Table of electron affinity, band gap and ionisation energy for films that contain oxygen

Calculated electron affinity, band gap and ionisation energy are given here for 7 films that contain oxygen. The method is revPBE+D3(BJ), and the program is CP2K. Relaxation of the structures was done separately, with PBE.

| crystal | crystal structure | film | electron affinity (eV) | band gap (eV) | ionisation energy (eV) |
|---|---|---|---|---|---|
| LaGaO3(11-20) | R-3c | 8.4 Å | 3.382 | 2.6 | 6.000 |
| AlGaO3(11-20) | R-3 | 4.9 Å | 4.617 | 2.0 | 6.630 |
| SnSiO4(110) | I4_1/amd | 7.0 Å | 6.250 | 1.6 | 7.877 |
| GaInO3(100) | C2/m | 19.4 Å | 4.986 | 1.6 | 6.588 |
| Ba2PbO4(001) | I4/mmm | 6.7 Å | 2.095 | 1.5 | 3.627 |
| Sn3PbO8(010) | Cmmm | 10.4 Å | 7.037 | 0.2 | 7.220 |
| GaInCu2O4(11-20) | P-3m1 | 8.0 Å | 4.324 | 0.2 | 4.506 |

Sorting the table by the band gap does not bring the electron affinities into any clear order.